# Crystals of space group R-3c: band gap and mean nearest-neighbour distance

This section reports calculated band gap and mean nearest-neighbour distance for 14 crystals of space group R-3c. All values come from r2SCAN calculations carried out in GPAW 26.7.0.

| crystal | band gap (eV) | mean nearest-neighbour distance (Å) |
|---|---|---|
| TeSe3 | 0.000 | 2.82 |
| TeS3 | 0.000 | 2.65 |
| Cu5W | 0.000 | 2.57 |
| TaCu5 | 0.000 | 2.56 |
| InCl3 | 2.639 | 2.54 |
| CdPbO3 | 0.000 | 2.09 |
| InF3 | 5.079 | 2.08 |
| ZnSe3C | 0.267 | 2.01 |
| LiNbO3 | 2.988 | 1.98 |
| LiBiO3 | 1.116 | 1.96 |
| ZnGeO3 | 1.934 | 1.80 |
| ZnSiO3 | 3.222 | 1.69 |
| MgSiO3 | 4.621 | 1.69 |
| ZnCO3 | 4.384 | 1.45 |

On balance, a larger mean nearest-neighbour distance goes with a smaller band gap in this set. InF3 and ZnGeO3 illustrate an exception: the mean nearest-neighbour distance of InF3 (2.08 Å) is larger than that of ZnGeO3 (1.80 Å), but the band gap of InF3 (5.079 eV) is larger than that of ZnGeO3 (1.934 eV). In terms of mean nearest-neighbour distance, TeSe3 (2.82 Å) and ZnCO3 (1.45 Å) mark the two ends of the range.